### Calculated volume per atom, density and lattice parameter c of crystals of space group R32

In a series of VASP 6.6.1 calculations with PBEsol+U, the volume per atom, density and lattice parameter c were determined for 6 crystals of space group R32, and the table summarizes the outcome. The column giving the mean atomic mass is determined by the formula of each crystal rather than by the calculations.

```
crystal	volume per atom (Å³)	density (g/cm³)	mean atomic mass (u)	c (Å)
VAlS3	17.4	3.3	34.82	16.29
AlFeO3	9.2	4.7	26.16	13.30
VAlSe3	20.5	5.1	62.97	17.10
BaTiAl2O6	10.7	5.2	33.52	13.23
BaZrAl2O6	10.7	5.9	37.85	13.07
BaHfAl2O6	10.7	7.2	46.58	13.06
```

The lattice parameter c spans a range from 13.06 Å for BaHfAl2O6 up to 17.10 Å for VAlSe3. A general tendency emerges from the data, in that a smaller lattice parameter c is usually found in crystals with a higher density.

One pair that departs from this trend is VAlSe3 and VAlS3. Although the density of VAlSe3 is higher (5.1 g/cm³ compared with 3.3 g/cm³), its lattice parameter c of 17.10 Å is larger than the 16.29 Å found for VAlS3. The series BaTiAl2O6 13.23 Å, BaZrAl2O6 13.07 Å, BaHfAl2O6 13.06 Å differs only in one element, which moves down a group of the periodic table, and the lattice parameter c drops with every step.